Calculated values of volume per atom and formation energy are given below for 7 crystals that contain zinc. All were obtained with PBEsol using VASP.

| crystal | structure | volume per atom (Å³) | formation energy (eV/atom) |
|---|---|---|---|
| ZnAlGaO4 | R3m | 10.3 | -2.135 |
| MgZnSe2 | Cm | 24.3 | -0.925 |
| ZnCdSeS | Pm | 23.5 | -0.647 |
| ZnCdHgSe3 | C222_1 | 26.4 | -0.459 |
| Zn3SiO | Imma | 14.6 | -0.223 |
| La3Zn | Cu3Au type | 28.5 | -0.066 |
| Mn2ZnNi | P4/mmm | 12.3 | 0.081 |

The values in the table give no indication of a clear link between the formation energy and the volume per atom. For the 3 crystals that contain selenium, the volume per atom averages 24.7 Å³, whereas the remaining crystals average 16.4 Å³.